The values of density of states near the Fermi level and mean nearest-neighbour distance shown here for 12 crystals of space group P3m1 come from optB86b-vdW calculations carried out in VASP 6.6.1.

| crystal | DOS within 0.2 eV of the Fermi level (states/eV per atom) | mean nearest-neighbour distance (Å) |
|---|---|---|
| GeSnPb3C3 | 0.21 | 2.338 |
| TaWMoP3 | 0.46 | 2.472 |
| AlRh | 0.71 | 2.490 |
| Ge7Pb | 0.14 | 2.527 |
| AlCu | 0.29 | 2.555 |
| AlInSbP | 0.08 | 2.569 |
| AlRu | 0.61 | 2.582 |
| Nb2Cu3Ag | 0.67 | 2.682 |
| Ta2Cu3Ag | 0.64 | 2.686 |
| Zr2Cu3Ag | 0.64 | 2.706 |
| Sn3TeSe5 | 0.19 | 2.773 |
| HfWTe4 | 0.34 | 2.808 |

We see no consistent pattern between the mean nearest-neighbour distance and the density of states near the Fermi level among these entries. In this set, GeSnPb3C3 has the smallest mean nearest-neighbour distance, at 2.338 Å, and HfWTe4 the largest mean nearest-neighbour distance, at 2.808 Å.